This table gives the distance to the site's neighbours, change in volume per atom and substitution energy of 13 point defects in crystals that contain copper as calculated with PET-OMat-S+D3(BJ) in UPET.

```
crystal,crystal structure,defect,mean distance to neighbours (Å),change in volume (%),substitution energy (eV)
Cu2ZnSnS4,I-4,"Al-doped, cell of 32 atoms",2.26,-1.84,-1.650
CuSbS2,Pnma,"Ti-doped, cell of 32 atoms",2.36,0.55,-0.863
GaInCu2S4,I-4,"Zn-doped, cell of 32 atoms",2.35,1.07,-0.108
BaCuSi2P3,P2_1/m,"Sr-doped, cell of 42 atoms",3.26,-1.10,0.236
CuI,wurtzite,"Se-doped, cell of 36 atoms",2.32,-1.53,0.317
Cu2ZnSnSe4,I-42m,"Te-doped, cell of 40 atoms",2.61,1.08,0.476
Cu3AgI4,P-43m,"Cd-doped, cell of 32 atoms",2.83,1.25,0.531
Ga3CuAs2Te2,P-4m2,"Bi-doped, cell of 32 atoms",2.68,2.12,0.998
GaCuTeS,I2_12_12_1,"As-doped, cell of 32 atoms",2.38,0.69,1.156
CuInS2,I-42d,"Pb-doped, cell of 32 atoms",2.78,4.77,1.240
InCuSe2,I-42d,"Sb-doped, cell of 32 atoms",2.82,4.48,2.262
GaCuSe2,I-42d,"Te-doped, cell of 32 atoms",2.79,1.33,2.650
AlGaCu2S4,I-4,"Ge-doped, cell of 32 atoms",2.36,0.93,2.686
```

No crystal here exceeds Ge-doped AlGaCu2S4 in substitution energy, which reaches 2.686 eV, and none falls below Al-doped Cu2ZnSnS4, which comes to -1.650 eV. The change in volume per atom and the substitution energy move mostly in the same direction: a larger change in volume per atom usually goes with a higher substitution energy. The change in volume per atom of Bi-doped Ga3CuAs2Te2 is larger than that of Ge-doped AlGaCu2S4, 2.12 % compared with 0.93 %, and still its substitution energy is lower: 0.998 eV for Bi-doped Ga3CuAs2Te2, 2.686 eV for Ge-doped AlGaCu2S4. Each defect is taken as neutral, and any atom added or removed is exchanged with the pure element.